Table of band gap and mean nearest-neighbour distance for single layers that contain antimony

The table lists the band gap and mean nearest-neighbour distance of 14 single layers that contain antimony, calculated with LDA in GPAW.

```
crystal     band gap (eV)  mean nearest-neighbour distance (Å)
Bi3SbTe6             0.82                               3.0140
Bi3SbS6              0.76                               2.6921
SbAsTeSe2            0.73                               2.7374
GeSb2Te3Se           0.65                               2.8725
Bi3SbSe6             0.63                               2.8223
ScSnSbTe4            0.53                               2.9395
BiSb3Se6             0.50                               2.7819
Ge2Sb2S5             0.49                               2.6347
GaSbTe2S             0.22                               2.7162
Sb                   0.00                               2.7967
Ga3SbSe6             0.00                               2.4503
GaSnSbTe4            0.00                               2.9176
GaSbTe2Se            0.00                               2.7662
GeSnSb4Se8           0.00                               2.7431
```

The mean nearest-neighbour distance does not follow the band gap in any clear way here. For the 4 crystals that contain gallium, the mean band gap is 0.06 eV. For the rest it is 0.51 eV.